Band gap and lattice parameter a of crystals of the CsCl type

Below are 12 crystals of the CsCl type with their band gap and lattice parameter a, calculated with PBEsol using VASP. The mean atomic mass comes straight from the formula, not from the calculations. With PBEsol, band gaps usually come out smaller than in measurements.

```
crystal  band gap (eV)  mean atomic mass (u)  a (Å)
CsCl              5.14                    84  4.072
KCl               4.96                    37  3.743
RbCl              4.94                    60  3.893
NaCl              3.95                    29  3.448
CsI               3.84                   130  4.513
TlCl              1.80                   120  3.767
SnO               0.09                    67  3.081
AlAu              0.00                   112  3.175
AlRu              0.00                    64  2.976
NbP               0.00                    62  3.079
TiSi              0.00                    38  3.080
GaSb              0.00                    96  3.535
```

Swapping one element for the next one down its group does not move the band gap the same way each time: NaCl 3.95 eV, KCl 4.96 eV, RbCl 4.94 eV, CsCl 5.14 eV. Ordering the crystals by rising band gap puts them roughly in order of rising lattice parameter a too. KCl and CsI go against this. KCl has the larger band gap (4.96 eV against 3.84 eV), yet its lattice parameter a is smaller (3.743 Å against 4.513 Å). In the table, 5 crystals contain chlorine. Their mean band gap is 4.16 eV, compared with 0.56 eV for the rest.